For 8 crystals with the half-Heusler structure, the following table gives the band gap, minimum optical phonon frequency and maximum zone-centre phonon frequency without LO shift as calculated with PBEsol in CP2K 2026.2.

| crystal | band gap (eV) | min. optical phonon at Γ (cm⁻¹) | max. phonon at Γ, no LO shift (cm⁻¹) |
|---|---|---|---|
| LuPtSb | 0.0 | 143 | 154 |
| NbRuSb | 0.3 | 189 | 231 |
| HfRuSi | 0.0 | 157 | 239 |
| TiNiSn | 0.5 | 222 | 246 |
| MnCoSb | 0.0 | 196 | 256 |
| TiNiGe | 0.7 | 248 | 287 |
| RuMoSi | 0.0 | 235 | 319 |
| TiNiSi | 0.8 | 307 | 348 |

The table shows a general tendency for the minimum optical phonon frequency to increase along with the band gap, although not in every case. An exception is NbRuSb: its band gap of 0.3 eV is larger than that of RuMoSi (0.0 eV), while its minimum optical phonon frequency of 189 cm⁻¹ is lower than that of RuMoSi (235 cm⁻¹). The 3 crystals that contain titanium have a mean band gap of 0.7 eV, the others a mean of 0.1 eV. The series TiNiSi 0.8 eV, TiNiGe 0.7 eV, TiNiSn 0.5 eV differs only in one element, taken from successive rows of one group, and the band gap falls throughout.